### Ionisation energy, electron affinity and band gap for a set of films that contain carbon

The table lists the ionisation energy, electron affinity and band gap of 7 films that contain carbon, calculated with WC in SIESTA. The crystal structures were relaxed beforehand with PBEsol.

| crystal | crystal structure | film | ionisation energy (eV) | electron affinity (eV) | band gap (eV) |
|---|---|---|---|---|---|
| Al2TeC(11-20) | R3m | 3.6 Å | 4.9 | 3.503 | 1.4 |
| SnGeSiC(11-20) | R3m | 3.7 Å | 4.8 | 4.023 | 0.8 |
| Ga3InC3(11-20) | P-6m2 | 3.4 Å | 4.5 | 4.004 | 0.5 |
| Al4C3(11-20) | R-3m | 6.7 Å | 4.7 | 3.307 | 1.4 |
| SnC(110) | zinc blende | 7.1 Å, H-capped | 4.5 | 2.366 | 2.1 |
| SiC(110) | zinc blende | 6.2 Å, H-capped | 5.2 | 2.773 | 2.4 |
| VGaC2(11-20) | P6_3mc | 8.2 Å | 4.3 | 3.921 | 0.4 |

- The largest band gap belongs to SiC(110) (2.4 eV), the smallest to VGaC2(11-20) (0.4 eV).
- Broadly, band gap and electron affinity run opposite, so a larger band gap usually means a smaller electron affinity.
- The trend fails for SnGeSiC(11-20) against VGaC2(11-20). With the larger band gap (0.8 eV against 0.4 eV), SnGeSiC(11-20) has the larger electron affinity (4.023 eV against 3.921 eV).